I ran PBE0@PBE calculations in GPAW for 8 films with (010) faces that contain nitrogen and collected their band gap, ionisation energy and electron affinity in the table below. All structures used here had already been relaxed with PBEsol.

| crystal | crystal structure | film | band gap (eV) | ionisation energy (eV) | electron affinity (eV) |
|---|---|---|---|---|---|
| AlGa2N3(010) | Immm | 6.2 Å | 2.3 | 5.62 | 3.3 |
| GaInN2(010) | Pmc2_1 | 5.8 Å | 2.5 | 6.36 | 3.9 |
| MgSiN2(010) | Pna2_1 | 16.2 Å | 5.1 | 6.81 | 1.7 |
| Al2GaIn3N6(010) | Cm | 10.0 Å | 2.5 | 6.41 | 3.9 |
| YIn2N3(010) | Immm | 7.2 Å | 1.9 | 5.01 | 3.1 |
| SiGeN2O(010) | Cc | 8.5 Å | 4.5 | 7.85 | 3.3 |
| GaAlN2(010) | Pmc2_1 | 16.3 Å | 4.4 | 7.11 | 2.7 |
| BaCSNCl(010) | P2_1/m | 9.2 Å | 6.0 | 6.76 | 0.8 |

BaCSNCl(010) has the largest band gap in the table, at 6.0 eV, and YIn2N3(010) the smallest band gap, at 1.9 eV. Sorting the table by ionisation energy puts most crystals in a similar order by band gap, so a higher ionisation energy usually means a larger band gap. An example against the trend: SiGeN2O(010) has a higher ionisation energy than BaCSNCl(010), 7.85 eV compared with 6.76 eV, and still a smaller band gap, 4.5 eV compared with 6.0 eV. Averaged over the 3 crystals that contain indium, the band gap is 2.3 eV, against 4.5 eV for the rest.